# Gap between filled and empty levels and maximum atomic spin moment of point defects in crystals that contain aluminium

For 14 point defects in crystals that contain aluminium, the gap between filled and empty levels and maximum atomic spin moment were calculated with HSE06@PBE using GPAW 26.7.0, and the results are given below. The crystal structures used here had been relaxed beforehand with PBE.

| crystal | crystal structure | defect | gap between filled and empty levels (eV) | max. spin moment of an atom (μB) |
|---|---|---|---|---|
| AlH3 | Fd-3m | H vacancy, cell of 63 atoms | 1.2 | 0.08 |
| AlF3 | ReO3 type | F vacancy, cell of 31 atoms | 2.1 | 0.10 |
| AlN | wurtzite | N vacancy, cell of 47 atoms | 0.9 | 0.11 |
| Al4Te2SeS | Pm | 6.25% Sn, +0.5% biaxial strain in the (100) plane | 0.7 | 0.15 |
| Al5GaN6 | R3 | N vacancy (site 4 of 4), cell of 47 atoms | 0.8 | 0.15 |
| Al2CdTe4 | I-4 | Te-on-Al antisite (site 1 of 2), cell of 35 atoms | 0.6 | 0.16 |
| AlBi3O6 | R3 | Ge-doped, cell of 30 atoms | 1.2 | 0.19 |
| MgZnAl4O8 | F-43m | H interstitial, cell of 29 atoms | 2.4 | 0.21 |
| Sr4TaAlO8 | C2/m | 12.5% N | 2.0 | 0.25 |
| AlGa3O6 | R3 | 8.33% N | 2.2 | 0.27 |
| Al2GaInO6 | R3 | 16.7% N | 2.0 | 0.27 |
| AlGaInN3 | Pmm2 | Ga vacancy, cell of 23 atoms | 0.6 | 0.28 |
| AlTlF4 | I4/mcm | Ge-doped, cell of 24 atoms | 1.4 | 0.30 |
| Al2O3 | C2/m | Zr-doped, cell of 30 atoms | 1.4 | 0.50 |

No clear relation between the maximum atomic spin moment and the gap between filled and empty levels is seen in this table. At the upper end of the range of maximum atomic spin moment lies Zr-doped Al2O3 with 0.50 μB. At the lower end lies the H vacancy in AlH3 with 0.08 μB. A mean maximum atomic spin moment of 0.28 μB is obtained for the 6 crystals that contain oxygen, compared with 0.17 μB for the others.